## Exercise: comparing density of states near the Fermi level, volume per atom and formation energy across crystals of three elements

Here are 13 crystals of three elements together with their density of states near the Fermi level, volume per atom and formation energy. These values are calculated, not measured: the method is r2SCAN, and the program is GPAW. Note the difference in kind here: the mean atomic mass comes from the formula alone, not from the calculations.

```
crystal   structure  DOS within 0.2 eV of the Fermi level (states/eV per atom)  mean atomic mass (u)  volume per atom (Å³)  formation energy (eV/atom)
CdSiB4         Pmmm                                                        0.2                 30.62                10.143                       0.607
SiGe4Sn3         R3                                                        0.3                 84.34                24.567                       0.223
TiCu6W         Pmm2                                                        0.4                 76.62                12.661                       0.147
Ge2SnPb         R3m                                                        0.1                117.79                30.105                       0.124
GaCu6Bi        Pmm2                                                        0.3                 82.50                14.163                       0.082
InCu2Ag       F-43m                                                        0.3                 87.45                15.486                       0.064
Cr2Mo2C3       C2/m                                                        0.6                 47.42                10.533                       0.002
Ni4PtGe       P-6m2                                                        1.2                 83.75                12.067                      -0.049
BeSnS2        P-4m2                                                        0.2                 47.96                21.595                      -0.495
ZrTiC           R3m                                                        0.6                 50.37                15.145                      -0.732
BaPd2As2     I4/mmm                                                        0.4                100.00                21.520                      -0.819
TiNbC2       P4/mmm                                                        0.3                 41.20                10.723                      -0.898
Hf4TiC5        Immm                                                        0.1                 82.19                12.123                      -1.082
```

The volume per atom ranges from 10.143 Å³ for CdSiB4 up to 30.105 Å³ for Ge2SnPb. In most rows, the mean atomic mass is higher when the volume per atom is larger. This is a tendency rather than a strict rule. Compare BeSnS2 and Ni4PtGe. BeSnS2 has the larger volume per atom, 21.595 Å³ against 12.067 Å³. But its mean atomic mass, 47.96 u, is lower than the 83.75 u of Ni4PtGe. The 3 crystals that contain tin have a mean volume per atom of 25.422 Å³. For the others, the mean is 13.456 Å³.